**Computed distance to the site's neighbours, substitution energy and change in volume per atom: point defects in crystals that contain niobium**

This table holds calculated distance to the site's neighbours, substitution energy and change in volume per atom of 14 point defects in crystals that contain niobium. Method: PBE, program: unnamed code.

| crystal | crystal structure | defect | mean distance to neighbours (Å) | substitution energy (eV) | change in volume (%) |
|---|---|---|---|---|---|
| Ti3NbSi8 | Cm | Mn-doped, cell of 24 atoms | 2.614 | 1.9 | -1.0 |
| NbN | NiAs type | V-doped, cell of 36 atoms | 2.169 | 0.4 | -1.0 |
| Nb2W | P-3m1 | Mn-doped, +1% biaxial strain in the (0001) plane, cell of 27 atoms | 2.781 | 0.3 | -0.6 |
| TaNb3Sb4 | Cm | Mo-doped, cell of 32 atoms | 2.784 | 0.9 | -0.5 |
| Nb3Ge | Pm-3n | W-doped, cell of 32 atoms | 2.975 | 0.4 | -0.5 |
| TaNb2N3 | Cm | Mo-doped, cell of 36 atoms | 2.231 | 1.7 | -0.4 |
| Hf5NbCN5 | P3m1 | Zr-doped, cell of 36 atoms | 2.307 | 0.0 | 0.2 |
| NbReSi | P-62m | Al-doped, cell of 27 atoms | 2.482 | 0.8 | 0.6 |
| LaNbO4 | I4_1/a | Sn-doped, cell of 24 atoms | 1.992 | 6.6 | 0.7 |
| TiNbCo4 | F-43m | Al-doped, cell of 24 atoms | 2.388 | -0.7 | 1.0 |
| NbMo3C2N2 | P3m1 | S-doped, +1.2% biaxial strain in the (0001) plane, cell of 32 atoms | 2.354 | 1.5 | 1.3 |
| TiNbGe4 | Amm2 | Mg-doped, cell of 30 atoms | 2.848 | 1.6 | 1.4 |
| NbCr2 | cubic Laves | Mo-doped, cell of 24 atoms | 2.525 | 0.3 | 1.5 |
| TaNbN2 | Imm2 | S-doped, cell of 32 atoms | 2.344 | 2.3 | 2.6 |

Between the substitution energy and the change in volume per atom of these crystals no clear connection appears.